### Computed effective hole mass and band gap of crystals of space group P3m1 that contain nitrogen

Listed here are 8 crystals of space group P3m1 that contain nitrogen with their effective hole mass and band gap. These are calculated values, obtained with WC in FLEUR, not measurements. Before these calculations, the structures had been relaxed with another method, PBE.

```
crystal    hole mass (mₑ)  band gap (eV)
Sc2InBN4            0.554            1.0
YScAlN3             0.422            0.3
B2PN                0.326            0.3
Sc2AlInN4           0.598            1.6
YAl2GaN4            0.853            1.8
Al2GaInN4           0.609            1.0
ScAl2GaN4           0.651            2.7
YAlN2               1.714            1.9
```

Averaged over the 3 crystals that contain gallium, the band gap is 1.8 eV, compared with 1.0 eV for the rest. The band gap and the effective hole mass tend to go together here. Where the band gap is larger, the effective hole mass is mostly larger as well. One exception is Sc2AlInN4. Its band gap is larger than that of Al2GaInN4 (1.6 eV against 1.0 eV), yet its effective hole mass is smaller (0.598 mₑ against 0.609 mₑ).